Calculated minimum optical phonon frequency, band gap and maximum zone-centre phonon frequency without LO shift of 6 crystals that contain nitrogen. Method WC, program SIESTA 5.4.2.

| crystal | structure | min. optical phonon at Γ (cm⁻¹) | band gap (eV) | max. phonon at Γ, no LO shift (cm⁻¹) |
|---|---|---|---|---|
| CaCN2 | R-3m | 254.7 | 3.6 | 2058.7 |
| Zr2N2O | I4/mmm | 157.1 | 1.5 | 763.3 |
| GaBPN | P3m1 | 153.1 | 0.5 | 906.0 |
| HfMoN2 | P-6m2 | 113.0 | 0.0 | 614.1 |
| Ge3N4 | P6_3/m | 86.7 | 1.8 | 873.2 |
| Sn3N4 | P6_3/m | −94.2 | 0.0 | 758.7 |

- Maximum zone-centre phonon frequency without LO shift hardly separates Zr2N2O and Sn3N4 (763.3 cm⁻¹, 758.7 cm⁻¹), but band gap does (1.5 eV, 0.0 eV).
- Maximum zone-centre phonon frequency without LO shift and band gap tend to rise together in this table.
- For GaBPN the maximum zone-centre phonon frequency without LO shift is higher than for Zr2N2O (906.0 cm⁻¹, 763.3 cm⁻¹), but the band gap is smaller (0.5 eV, 1.5 eV).

Negative values below are imaginary phonon frequencies and indicate that this form of the structure is not stable.